## Distance to the site's neighbours, maximum atomic spin moment and gap between filled and empty levels calculated for point defects in crystals that contain yttrium

Calculated values of the distance to the site's neighbours, maximum atomic spin moment and gap between filled and empty levels for 8 point defects in crystals that contain yttrium are summarized below. The calculations used r2SCAN as implemented in the unnamed code.

| crystal | crystal structure | defect | mean distance to neighbours (Å) | max. spin moment of an atom (μB) | gap between filled and empty levels (eV) |
|---|---|---|---|---|---|
| YAlO3 | R32 | 16.7% N | 2.106 | 0.594 | 1.09 |
| Y2Si2O7 | C2/m | 12.5% Ga | 1.815 | 0.559 | 0.46 |
| Y2O3 | P-3m1 | 3.7% As | 2.668 | 0.393 | 0.00 |
| LaY3O6 | P3m1 | Ca-doped, cell of 40 atoms | 2.314 | 0.256 | 0.08 |
| Y2ScInN4 | Cm | 12.5% Ba | 2.616 | 0.255 | 0.00 |
| LaYO3 | P-3m1 | Ba-doped, cell of 30 atoms | 2.765 | 0.176 | 0.00 |
| YTaO4 | C2/c | Sr-doped, cell of 24 atoms | 2.503 | 0.130 | 0.00 |
| Y2C3N6 | C2/m | Se-doped, cell of 33 atoms | 1.795 | 0.125 | 1.05 |

Crystals with a larger distance to the site's neighbours tend to have a smaller gap between filled and empty levels, although the trend is not strict. YAlO3 with 16.7% N runs against this trend. Its distance to the site's neighbours is larger than that of Y2Si2O7 with 12.5% Ga (2.106 Å against 1.815 Å), yet its gap between filled and empty levels is larger (1.09 eV against 0.46 eV).